The table lists 8 films that contain magnesium with their minimum direct gap, electron affinity and ionisation energy. All values were calculated with revTPSS in VASP 6.6.1. The structures used here come from an earlier relaxation with r2SCAN.

| crystal | crystal structure | film | minimum direct gap (eV) | electron affinity (eV) | ionisation energy (eV) |
|---|---|---|---|---|---|
| MgTe2(110) | Pa-3 | 5.0 Å | 1.351 | 3.9 | 5.09 |
| MgTi2O5(001) | Cmcm | 10.0 Å | 2.787 | 3.6 | 6.04 |
| Mg3SnPb2Se6(010) | C2/m | 18.5 Å | 0.495 | 3.5 | 4.00 |
| MgHgTe2(11-20) | R3m | 4.6 Å | 2.120 | 3.4 | 5.53 |
| SrMgSe2(110) | P4/mmm | 14.8 Å | 1.259 | 3.2 | 4.45 |
| MgSe(11-20) | wurtzite | 10.6 Å | 3.156 | 3.1 | 6.29 |
| MgScGaO4(11-20) | R3m | 4.9 Å | 3.236 | 2.3 | 5.49 |
| MgSiO3(0001) | R-3 | 4.6 Å | 3.504 | 1.0 | 4.30 |

The minimum direct gap and the electron affinity tend to move in opposite ways. A larger minimum direct gap usually comes with a smaller electron affinity. Compare MgTi2O5(001) and SrMgSe2(110): minimum direct gap 2.787 eV and 1.259 eV, electron affinity 3.6 eV and 3.2 eV. Here the crystal with the larger minimum direct gap has the larger electron affinity, against the trend. Compare MgTe2(110) with Mg3SnPb2Se6(010) as well. Their minimum direct gaps are 1.351 eV and 0.495 eV, so the minimum direct gap of MgTe2(110) is larger. Their electron affinities are 3.9 eV and 3.5 eV. The electron affinity of MgTe2(110) is thus larger, which again goes against the trend. Group the crystals that contain oxygen. There are 3 of them, with a mean electron affinity of 2.3 eV. The others average 3.4 eV. Of all crystals here, MgTe2(110) has the largest electron affinity. Its value is 3.9 eV. The smallest electron affinity belongs to MgSiO3(0001), with 1.0 eV.